In VASP, with PBE+D3(BJ), the interlayer binding energy and mean nearest-neighbour distance were calculated for 6 sheets that contain hafnium, and the table reports the results.

```
crystal                            form  binding energy of the two layers (J/m²)  mean nearest-neighbour distance (Å)
Hf2IBrN2            parallel, I over Hf                                    0.329                                2.414
HfS2                 parallel, S over S                                    0.262                                2.539
HfTeS              parallel, Te over Hf                                    0.380                                2.649
HfSe2              parallel, Se over Se                                    0.277                                2.670
HfTeSe             parallel, Te over Te                                    0.441                                2.735
HfTe2     parallel, Te over a deeper Te                                    0.498                                2.874
```

In general, a higher interlayer binding energy goes with a larger mean nearest-neighbour distance in this table. The tendency does not hold for Hf2IBrN2 and HfS2. Of the two, Hf2IBrN2 has the higher interlayer binding energy (0.329 J/m² against 0.262 J/m²), while its mean nearest-neighbour distance is smaller: 2.414 Å against 2.539 Å.